**Formation energy, mean nearest-neighbour distance and density, crystals that contain zinc**

Calculated with SevenNet-l3i5 in SevenNet: formation energy, mean nearest-neighbour distance and density for 7 crystals that contain zinc. Mean atomic mass is taken from the formula alone.

| crystal | formation energy (eV/atom) | mean nearest-neighbour distance (Å) | mean atomic mass (u) | density (g/cm³) |
|---|---|---|---|---|
| TiZn (CsCl type) | −0.21 | 2.73 | 57 | 6.03 |
| Mn2ZnPt (P4/mmm) | −0.22 | 2.67 | 93 | 10.65 |
| ZnHgSe2 (R3m) | −0.43 | 2.55 | 106 | 6.49 |
| Zn7HgSe7S (Pm) | −0.64 | 2.47 | 78 | 5.35 |
| Mg2Zn3O5 (C2/m) | −1.86 | 2.13 | 32 | 5.40 |
| MgZn2O3 (Imm2) | −1.83 | 1.99 | 34 | 4.55 |
| ZnO (P4_2/mnm) | −1.41 | 1.97 | 41 | 5.20 |

Mean nearest-neighbour distance tends to be larger where formation energy is higher. ZnO and Mg2Zn3O5 go against this: ZnO has the higher formation energy (−1.41 eV/atom against −1.86 eV/atom) but the smaller mean nearest-neighbour distance (1.97 Å against 2.13 Å).